### Calculated density of states near the Fermi level and Fermi velocity of crystals of three elements

This table gives calculated values of density of states near the Fermi level and Fermi velocity for 15 crystals of three elements. The calculations were done with r2SCAN+rVV10 in VASP 6.6.1. Before these calculations, the crystal structures were relaxed with a different method, r2SCAN. Only the mean atomic mass column was not calculated in this way: it is taken from the formula.

| crystal | structure | DOS within 0.2 eV of the Fermi level (states/eV per atom) | mean atomic mass (u) | mean Fermi velocity (×10⁵ m/s) |
|---|---|---|---|---|
| AuHg2Bi | F-43m | 0.519 | 201.78 | 8.2 |
| TlAuTe2 | I-4m2 | 0.573 | 164.14 | 5.7 |
| AgAu2Sn | P-6m2 | 0.489 | 155.13 | 8.0 |
| GaAgRe2 | P4/mmm | 0.847 | 137.50 | 4.6 |
| TiTaRu2 | P4/mmm | 0.860 | 107.74 | 3.0 |
| PdTeSe | P3m1 | 0.406 | 104.33 | 6.0 |
| Nb2AgRu | P4/mmm | 0.919 | 98.69 | 4.0 |
| InCuAg2 | P3m1 | 0.275 | 98.53 | 10.8 |
| Cu2AgSn | F-43m | 0.214 | 88.42 | 12.6 |
| Nb2CuRu | P4/mmm | 0.744 | 87.61 | 3.2 |
| Ni2CuSn | F-43m | 0.534 | 74.91 | 6.4 |
| ZnCuSe2 | R3m | 0.481 | 71.72 | 4.5 |
| Sc2ZnGa | P4/mmm | 0.603 | 56.25 | 3.9 |
| TiPdSi2 | P4/mmm | 0.447 | 52.61 | 4.6 |
| VMoB2 | Amm2 | 0.439 | 42.13 | 4.6 |

The highest Fermi velocity in this table is that of Cu2AgSn, 12.6 ×10⁵ m/s, while the lowest is that of TiTaRu2, 3.0 ×10⁵ m/s. As a rule, crystals with a higher Fermi velocity have a lower density of states near the Fermi level, though there are exceptions. Not every pair follows this. The density of states near the Fermi level of AuHg2Bi (0.519 states/eV per atom) is higher than that of VMoB2 (0.439 states/eV per atom), even though AuHg2Bi has a higher Fermi velocity, 8.2 ×10⁵ m/s against 4.6 ×10⁵ m/s. The same thing happens with TlAuTe2 and ZnCuSe2. Although TlAuTe2 has a higher Fermi velocity than ZnCuSe2 (5.7 ×10⁵ m/s versus 4.5 ×10⁵ m/s), its density of states near the Fermi level is higher (0.573 states/eV per atom versus 0.481 states/eV per atom). The mean Fermi velocity is 9.0 ×10⁵ m/s for the 3 crystals that contain tin, and 5.3 ×10⁵ m/s for those that do not.